Substitution energy and maximum gap near the Fermi level of point defects in crystals that contain silicon

The table lists substitution energy and maximum gap near the Fermi level for 12 point defects in crystals that contain silicon. All values were calculated at the LDA level with CP2K.

```
crystal     crystal structure                                                             defect  substitution energy (eV)  max. gap near the Fermi level (eV)
Si2GeO6                    C2                                         In-doped, cell of 36 atoms                     3.906                                4.36
Si3Ge4Sn                 Amm2  Sb-doped, −2% biaxial strain in the (001) plane, cell of 32 atoms                     0.536                                0.28
ZnSiP2                  I-42d                                         Sb-doped, cell of 32 atoms                     2.300                                0.85
Si3Ge3N8                  P-6                                         Sb-doped, cell of 28 atoms                     6.991                                1.47
ZnSiN2                    R3m                                          S-doped, cell of 28 atoms                     2.465                                0.91
Si2GeSn3N8                 Pm                                          B-doped, cell of 28 atoms                     2.974                                1.66
SiGe                    I-4m2                                          P-doped, cell of 30 atoms                     0.348                                0.42
Si7Ge                      Pm                                         Sn-doped, cell of 32 atoms                     0.469                                0.22
Si2GeN4                P2_1/m                                          O-doped, cell of 28 atoms                     0.974                                3.23
Si3Ge                    P2/m                                          B-doped, cell of 32 atoms                     0.767                                0.35
SiBi4Te7                P-3m1                                         Sb-doped, cell of 48 atoms                     0.201                                0.25
Cu2HgSiSe4                I-4                                          B-doped, cell of 32 atoms                     1.151                                0.24
```

The highest substitution energy in the table belongs to Sb-doped Si3Ge3N8, at 6.991 eV. The lowest belongs to Sb-doped SiBi4Te7, at 0.201 eV. A higher substitution energy mostly goes with a larger maximum gap near the Fermi level here.

An example against the trend: B-doped Cu2HgSiSe4 has a substitution energy of 1.151 eV, P-doped SiGe one of 0.348 eV. The maximum gap near the Fermi level of B-doped Cu2HgSiSe4 is 0.24 eV, which is smaller than 0.42 eV for P-doped SiGe. Averaged over the 4 crystals that contain nitrogen, the substitution energy is 3.351 eV. For the rest it is 1.210 eV.